Listed are 12 crystals that contain manganese together with their density and volume per atom. The numbers come from calculations with r2SCAN, run in VASP. Unlike the other columns, the mean atomic mass comes from the formula alone and needs no calculation.

```
crystal     structure  mean atomic mass (u)  density (g/cm³)  volume per atom (Å³)
Mg2Mn3O8         C2/m                 26.26            4.338                 10.05
Ca2Mn3O8         C2/m                 28.69            4.128                 11.54
V2MnRuO6           R3                 35.39            5.793                 10.14
Mn5Si3       P6_3/mcm                 44.87            6.818                 10.93
Mn2Al          I4/mmm                 45.62            6.711                 11.29
MnAlFe2       Heusler                 48.40            6.479                 12.41
MnAlCu2       Heusler                 52.25            6.720                 12.91
MnFe2       CdI2 type                 55.54            9.129                 10.10
MnCrCo2Ge2      P-3m1                 61.68            8.090                 12.66
MnNi2Sb       Heusler                 73.52            8.906                 13.71
MnPd           P4/mmm                 80.68            8.892                 15.07
MnGaPt2       Heusler                128.71           14.442                 14.80
```

The density mostly follows the mean atomic mass. Crystals whose mean atomic mass is higher generally show a higher density. MnAlFe2 runs against this trend. Its mean atomic mass is higher than that of Mn5Si3 (48.40 u against 44.87 u), yet its density is lower (6.479 g/cm³ against 6.818 g/cm³). MnAlFe2 is the less dense of the two even though its atoms are heavier than those of Mn5Si3. The reason is that they take up more room, 12.41 Å³ per atom against 10.93 Å³, and density is mean atomic mass divided by volume per atom. There is also an exception in MnPd relative to MnFe2. Its mean atomic mass of 80.68 u is higher than the 55.54 u of MnFe2, but its density of 8.892 g/cm³ is lower than MnFe2's 9.129 g/cm³. Of all entries, MnGaPt2 has the highest density (14.442 g/cm³) and Ca2Mn3O8 has the lowest density (4.128 g/cm³).